**The outward shift of the neighbours, maximum shift of a host atom and defect formation energy of point defects in crystals that contain nitrogen**

The 10 point defects in crystals that contain nitrogen in the table below are compared by their outward shift of the neighbours, maximum shift of a host atom and defect formation energy. Every entry is a calculated value, obtained with PET-OMAD-S as implemented in UPET.

| crystal | crystal structure | defect | mean outward shift of neighbours (Å) | max. shift of a host atom (Å) | defect formation energy (eV) |
|---|---|---|---|---|---|
| MoN | P6_3mc | Mo vacancy (site 1 of 2), cell of 31 atoms | 0.01 | 0.142 | 0.3 |
| Zr2HfN3 | I4/mmm | N vacancy (next to 1 Hf and 5 Zr), cell of 29 atoms | 0.05 | 0.088 | 3.3 |
| HfTiN2 | P4/mmm | Ti vacancy, cell of 31 atoms | 0.08 | 0.086 | 2.7 |
| ScN | I4/mmm | N vacancy, −3% biaxial strain in the (001) plane, cell of 31 atoms | 0.07 | 0.085 | 3.9 |
| Zr2Hf2C3N | R-3m | C vacancy (next to 3 Hf and 3 Zr), cell of 31 atoms | 0.06 | 0.070 | 2.1 |
| HfN | NiAs type | N vacancy, cell of 35 atoms | 0.03 | 0.049 | 3.4 |
| Zr2Hf3N5 | C2/m | Hf-on-Zr antisite, cell of 30 atoms | −0.04 | 0.044 | 0.1 |
| WN | WC type | N vacancy, +1% biaxial strain in the (0001) plane, cell of 35 atoms | −0.04 | 0.037 | 0.0 |
| WMoN2 | Pmm2 | N vacancy (next to 4 Mo and 2 W), cell of 31 atoms | −0.02 | 0.035 | 0.8 |
| ZrHfN | Pmn2_1 | Hf-on-Zr antisite, cell of 24 atoms | −0.03 | 0.030 | 0.0 |

Broadly speaking, defect formation energy and outward shift of the neighbours increase together in this table. The trend fails for the N vacancy in HfN against the Ti vacancy in HfTiN2: the N vacancy in HfN leads in defect formation energy (3.4 eV against 2.7 eV), but its outward shift of the neighbours is smaller (0.03 Å against 0.08 Å).